For 6 crystals that contain oxygen, the table gives the band gaps as calculated with SCAN in VASP 6.6.1. Structural relaxation was carried out beforehand with r2SCAN+D3(BJ). Unlike the other columns, the mean atomic mass follows directly from the formula.

| crystal | mean atomic mass (u) | band gap (eV) |
|---|---|---|
| H15C14SO (P-1) | 7 | 0.782 |
| SO2 (Aea2) | 21 | 2.905 |
| MgGeO3 (Pnma) | 29 | 3.890 |
| MgGeO3 (P4mm) | 29 | 2.142 |
| RuO4 (C2/c) | 33 | 2.551 |
| MoO2 (I4_1/amd) | 43 | 0.000 |

No clear relation between mean atomic mass and band gap appears in these data. The band gap is largest for MgGeO3 (Pnma) (3.890 eV) and smallest for MoO2 (0.000 eV).